I calculated the Debye temperature, longitudinal speed of sound, Poisson's ratio and bulk modulus of 15 crystals that contain iron with PET-OMat-S, using UPET, and collect the results in the table below.

| crystal | structure | elastic Debye temperature (K) | longitudinal speed of sound (km/s) | Poisson's ratio | bulk modulus (GPa) |
|---|---|---|---|---|---|
| MnFe4CoPt2 | P-6m2 | 317 | 4.96 | 0.377 | 214.30 |
| Ta3Fe | Fm-3m | 266 | 4.26 | 0.358 | 196.88 |
| Fe3Co2Pt | P4/mmm | 381 | 5.17 | 0.325 | 188.65 |
| HfFe2PbO6 | R3 | 372 | 5.05 | 0.323 | 131.42 |
| FeCo2Pd | P4mm | 391 | 5.23 | 0.317 | 166.12 |
| FeNiPt | P3m1 | 358 | 4.83 | 0.311 | 194.08 |
| FeCoNi2B4 | Pmm2 | 693 | 7.77 | 0.300 | 269.17 |
| Fe2NiPt | C2/m | 363 | 4.76 | 0.299 | 167.08 |
| La2MnFeO6 | Fm-3m | 411 | 5.27 | 0.295 | 113.16 |
| FeNi6Pt | Fm-3m | 431 | 5.36 | 0.284 | 184.84 |
| Fe3NiSb3As5 | Pm | 343 | 4.76 | 0.264 | 98.59 |
| In6FeOs | Pmn2_1 | 268 | 3.96 | 0.253 | 76.14 |
| Al3Ga3Fe2 | P2/m | 484 | 6.26 | 0.233 | 110.32 |
| FeRu | Fd-3m | 443 | 5.21 | 0.211 | 140.51 |
| MnFe2Ni8Pt | P4mm | 447 | 5.03 | 0.200 | 126.04 |

On the whole, the Poisson's ratio rises with the bulk modulus: where the bulk modulus is higher, the Poisson's ratio is mostly higher too. An exception is FeCoNi2B4: its bulk modulus of 269.17 GPa is higher than that of Fe3Co2Pt (188.65 GPa), but its Poisson's ratio is lower, 0.300 compared with 0.325. Averaged over the 4 crystals that contain cobalt, the Poisson's ratio is 0.330. For the other crystals the mean is 0.276. Of the crystals in the table, MnFe4CoPt2 has the highest Poisson's ratio, 0.377, and MnFe2Ni8Pt has the lowest, 0.200.